# Calculated ionisation energy and electron affinity of films with (001) faces

The table below lists the ionisation energy and electron affinity of 13 films with (001) faces, which I calculated with TPSS in VASP 6.6.1. Before these calculations, the structures had been relaxed with another method, namely PBEsol.

```
crystal        crystal structure                     film  ionisation energy (eV)  electron affinity (eV)
BaSnPbO4(001)                  –  13 Å, Pb at the surface                     5.1                     2.7
TiO2(001)                   Pnma                   13.5 Å                     6.6                     3.8
Mg6SiSn2(001)               Immm                   21.0 Å                     3.9                     3.8
Ba2SnO4(001)                   –  13 Å, Ba at the surface                     3.7                     1.1
BiS2(001)                   C2/m                    4.4 Å                     5.6                     3.9
Ti2SO3(001)                    –    9 Å, S at the surface                     7.3                     5.2
Ti2SeO3(001)                   –   9 Å, Se at the surface                     6.7                     5.0
Si(001)                     C2/m         14.1 Å, H-capped                     4.9                     4.0
HfTiTeO3(001)                  –   7 Å, Te at the surface                     5.1                     4.6
GaInO3(001)                 C2/m                   11.8 Å                     6.5                     5.8
LuN(001)               rock salt                   14.1 Å                     3.2                     3.1
Sr2TiO4(001)              I4/mmm                   12.5 Å                     4.0                     1.9
PbS(001)               rock salt                   17.7 Å                     4.3                     3.3
```

Broadly, I see ionisation energy and electron affinity rising and falling together here, in the sense that a higher ionisation energy tends to come with a larger electron affinity. Not every pair fits. For BaSnPbO4(001) and Mg6SiSn2(001) the ionisation energy is 5.1 eV and 3.9 eV, the electron affinity 2.7 eV and 3.8 eV, so BaSnPbO4(001) has the smaller electron affinity in spite of its higher ionisation energy. For TiO2(001) and GaInO3(001) the ionisation energy is nearly the same, 6.6 eV and 6.5 eV, whereas the electron affinity is clearly different, 3.8 eV and 5.8 eV.